Using UPET at the PET-OMat-S level, the distance to the site's neighbours and change in volume per atom were worked out for 13 point defects in crystals that contain oxygen, as the table shows.

```
crystal     crystal structure                                                             defect  mean distance to neighbours (Å)  change in volume (%)
SnO2                 P4_2/mnm                                         Si-doped, cell of 24 atoms                           1.8717                −4.746
Sr2MnO4                I4/mmm                                         Cr-doped, cell of 28 atoms                           1.9395                 0.217
HfWO5                    Pmma                                         Ta-doped, cell of 28 atoms                           1.9801                 1.062
TaNbO5                 Pmc2_1                                                              10% N                           2.0191                 1.359
RuO2                   rutile                                                           12.5% Zr                           2.0790                 3.256
YCuO2                    R-3m                                         Hf-doped, cell of 28 atoms                           2.1177                −2.116
Ba2TiPbO6               Fm-3m                                                            16.7% N                           2.1193                 2.062
ZnO                 rock salt                                                            12.5% N                           2.1354                −0.029
ZnSnO3                    R3c                                         Au-doped, cell of 40 atoms                           2.1858                 1.649
NbAlO4                   Pbcn                                         Hg-doped, cell of 48 atoms                           2.2446                 3.315
MgHfTiO5                 C2/m                                         La-doped, cell of 48 atoms                           2.3737                 2.408
Na2LiRh3O6               C2/m                                          P-doped, cell of 36 atoms                           2.3843                 5.565
MgZnO2                    R3m  P-doped, +3% biaxial strain in the (0001) plane, cell of 28 atoms                           2.3870                 2.628
```

The largest change in volume per atom belonged to P-doped Na2LiRh3O6 (5.565 %), the smallest to Si-doped SnO2 (−4.746 %). Broadly, the crystals with the larger changes in volume per atom were also those with the larger distances to the site's neighbours. One exception was RuO2 with 12.5% Zr compared with Au-doped ZnSnO3. Its change in volume per atom was larger, at 3.256 % versus 1.649 %, but its distance to the site's neighbours, at 2.0790 Å, was smaller than the 2.1858 Å of Au-doped ZnSnO3. Ta-doped HfWO5 and Hf-doped YCuO2 likewise went against the trend. With 1.062 %, Ta-doped HfWO5 had a larger change in volume per atom than Hf-doped YCuO2 with −2.116 %, while the distance to the site's neighbours of Ta-doped HfWO5, 1.9801 Å, was smaller than that of Hf-doped YCuO2, 2.1177 Å.